Reading a table of crystals of two elements: volume per atom and entropy at 298 K

The volume per atom and entropy at 298 K of 12 crystals of two elements appear in the table that follows. They come from calculations with PET-OMAD-S, carried out in UPET.

| crystal | volume per atom (Å³) | entropy at 298 K (J/(K·mol of atoms)) |
|---|---|---|
| BaZn (R-3m) | 31.9 | 53 |
| SrAg (P4/mmm) | 28.4 | 51 |
| In2Pd (antifluorite) | 21.4 | 43 |
| HfAu (P4/nmm) | 18.8 | 43 |
| SnC (zinc blende) | 15.9 | 21 |
| Ag3Rh (Cu3Au type) | 15.8 | 39 |
| LiAg (I4_1/amd) | 15.5 | 32 |
| Ir3Ru (Cu3Au type) | 13.9 | 33 |
| Al2Ru (Fddd) | 13.7 | 22 |
| LuN (rock salt) | 12.7 | 25 |
| Mn3Fe (Cu3Au type) | 10.2 | 27 |
| Be2B (antifluorite) | 7.9 | 9 |

As a general tendency, where the volume per atom is larger, the entropy at 298 K is higher too. Compare SnC with Ir3Ru: SnC has the larger volume per atom, 15.9 Å³ as against 13.9 Å³, and yet its entropy at 298 K (21 J/(K·mol of atoms)) is lower than that of Ir3Ru (33 J/(K·mol of atoms)). No crystal in the table exceeds the volume per atom of BaZn, which is 31.9 Å³, and none falls below that of Be2B, which is 7.9 Å³.